For 9 crystals that contain gallium, the band gaps given here were obtained from PBE calculations carried out with GPAW 26.7.0. The crystal structures used here had been relaxed beforehand with r2SCAN. The column of mean atomic masses is taken from the formulas and does not come from the calculations.

```
crystal       structure  mean atomic mass (u)  band gap (eV)
GaIn4Sb5           Imm2                113.78           0.00
Ga3InSb4          P-4m2                101.38           0.00
GaInAs2          Pmn2_1                 83.60           0.00
Al2GaSb2As         Imm2                 73.69           0.57
GaIn3S4           I-42m                 67.80           0.18
GaAlAs2              Cm                 61.64           1.18
GaCdS2Cl           P2/m                 56.34           0.73
Al4GaAs5             Cm                 55.23           1.45
GaP         zinc blende                 50.35           1.68
```

A mean band gap of 0.04 eV is found for the 4 crystals that contain indium, against 1.12 eV for all other entries. The mean atomic mass and the band gap tend to move in opposite directions: where the mean atomic mass is higher, the band gap is mostly smaller. This is not without exceptions. Al2GaSb2As, whose mean atomic mass of 73.69 u is higher than that of GaIn3S4 (67.80 u), has a band gap of 0.57 eV, which is larger than the 0.18 eV of GaIn3S4.